The density, mean nearest-neighbour distance and formation energy of crystals that contain silver

For this comparison I took 16 crystals that contain silver and calculated their density, mean nearest-neighbour distance and formation energy with PBE+D3(BJ), using VASP 6.6.1.

| crystal | density (g/cm³) | mean nearest-neighbour distance (Å) | formation energy (eV/atom) |
|---|---|---|---|
| Ag4C2N3F3 (P-62m) | 5.049 | 1.6719 | 0.40 |
| LiAg2Bi (Heusler) | 9.122 | 2.9441 | -0.14 |
| Cu3AgO8 (Amm2) | 5.555 | 1.9140 | 0.07 |
| AlAgO2 (P4/mmm) | 5.685 | 2.0090 | -1.39 |
| LuAgPF (R3m) | 8.436 | 2.4325 | -1.57 |
| AgBiAsI (R3m) | 7.825 | 2.8797 | -0.17 |
| InAg (C2/m) | 9.023 | 2.8747 | 0.02 |
| AgSO3 (P2_1/m) | 4.898 | 1.6893 | -0.58 |
| Ag2TeO4 (Fddd) | 6.253 | 1.9820 | -0.49 |
| Ag3AuI4 (P3m1) | 6.954 | 2.8628 | -0.31 |
| CuAgCl2 (P-4m2) | 5.168 | 2.5343 | -0.29 |
| ZnAg2SiH8 (P3m1) | 3.266 | 1.6154 | 0.42 |
| AgBiPI (R3m) | 7.574 | 2.8140 | -0.13 |
| AgPO2 (P4mm) | 5.822 | 1.9435 | -0.56 |
| AgF2 (fluorite) | 6.130 | 2.3412 | -0.96 |
| GaAgO2 (P4/mmm) | 6.746 | 2.0772 | -0.71 |

Crystals with a higher density mostly turn out to have a larger mean nearest-neighbour distance as well. The rule does not hold for Ag2TeO4 compared with CuAgCl2. Its density is higher (6.253 g/cm³ versus 5.168 g/cm³), but its mean nearest-neighbour distance is smaller (1.9820 Å versus 2.5343 Å). LiAg2Bi has the highest density here (9.122 g/cm³), while ZnAg2SiH8 sits at the other end with 3.266 g/cm³. If I separate the 3 crystals that contain bismuth from the others, their mean density comes to 8.174 g/cm³, compared with 6.076 g/cm³.